Each row of the table is one of 9 films that contain fluorine, with its ionisation energy and band gap as obtained from PBE calculations in CP2K. The crystal structures used here were relaxed beforehand with r2SCAN.

```
crystal         crystal structure    film  ionisation energy (eV)  band gap (eV)
Li2VO2F(110)                 C2/m   7.9 Å                   3.250           0.50
KSrCO3F(11-20)              P-6m2   7.8 Å                   5.331           3.49
BaClF(100)                 P4/nmm   8.7 Å                   6.301           5.12
BaSrF4(100)                P4/nmm   4.2 Å                   6.818           5.77
LiF(110)                rock salt  10.1 Å                   7.129           6.17
K2TiF6(10-10)               P-3m1  19.8 Å                   7.331           4.92
Rb2SiF6(110)                Fm-3m   6.1 Å                   8.007           6.57
Li2TiF6(001)             P4_2/mnm   4.5 Å                   8.401           4.69
NaBF4(001)                   Cmcm   3.4 Å                   9.079           7.53
```

The ionisation energy mostly follows the band gap, so that a larger band gap tends to come with a higher ionisation energy. This does not hold for BaSrF4(100) and Li2TiF6(001). Although BaSrF4(100) has the larger band gap of the two (5.77 eV against 4.69 eV), its ionisation energy is lower, at 6.818 eV against 8.401 eV.